**Calculated elastic constant C12 and shear modulus, crystals of space group I4/m**

For 13 crystals of space group I4/m I ran PET-OMAD-S calculations in UPET 0.3.1. The table gives the resulting elastic constant C12 and shear modulus. I took the mean atomic mass from the formula, not from the calculations.

```
crystal,mean atomic mass (u),C12 (GPa),shear modulus (GPa)
AgW4,168.6,177.7,80.62
In2Te5,123.9,8.1,15.94
ScAg4,95.3,82.5,41.58
B2Te5,94.2,-7.1,27.56
Ni4W,83.7,172.3,98.21
YIn4N5,61.8,103.8,94.52
Ba2CaWO6,59.5,80.0,51.98
Nb4CN4,48.9,109.5,140.23
Ti5S4,40.8,85.2,60.29
Sc4InN5,36.5,111.9,134.58
Sc4AlN5,27.7,113.6,158.03
YAl4N5,26.7,145.6,144.60
Li4SnO4,23.4,46.4,17.23
```

The elastic constant C12 ranges from -7.1 GPa for B2Te5 to 177.7 GPa for AgW4. The shear modulus and the elastic constant C12 tend to rise together in this table.

Compare Nb4CN4 and AgW4. The shear modulus of Nb4CN4 is higher (140.23 GPa against 80.62 GPa), but its elastic constant C12, 109.5 GPa, is lower than that of AgW4, 177.7 GPa. Averaged over the 3 crystals that contain tungsten, the elastic constant C12 is 143.3 GPa. For the others it is 80.0 GPa.